Calculated values of formation energy, lattice parameter a and bulk modulus across crystals of space group P6_3/mmc

This table collects the calculated formation energy, lattice parameter a and bulk modulus of 6 crystals of space group P6_3/mmc. VASP 6.6.1 serves for all calculations, which use r2SCAN+rVV10.

| crystal | formation energy (eV/atom) | a (Å) | bulk modulus (GPa) |
|---|---|---|---|
| WSe2 | −0.6068 | 3.299 | 52 |
| MoSe2 | −0.7514 | 3.309 | 50 |
| WTe2 | −0.0802 | 3.539 | 41 |
| WS2 | −0.9708 | 3.167 | 62 |
| MoTe2 | −0.3011 | 3.546 | 40 |
| BP | −0.0846 | 3.199 | 73 |

The bulk modulus ranges from 40 GPa for MoTe2 to 73 GPa for BP. A higher bulk modulus mostly goes with a smaller lattice parameter a in this set. Compared with WS2, BP has a higher bulk modulus (73 GPa against 62 GPa), yet a larger lattice parameter a (3.199 Å against 3.167 Å), contrary to the trend.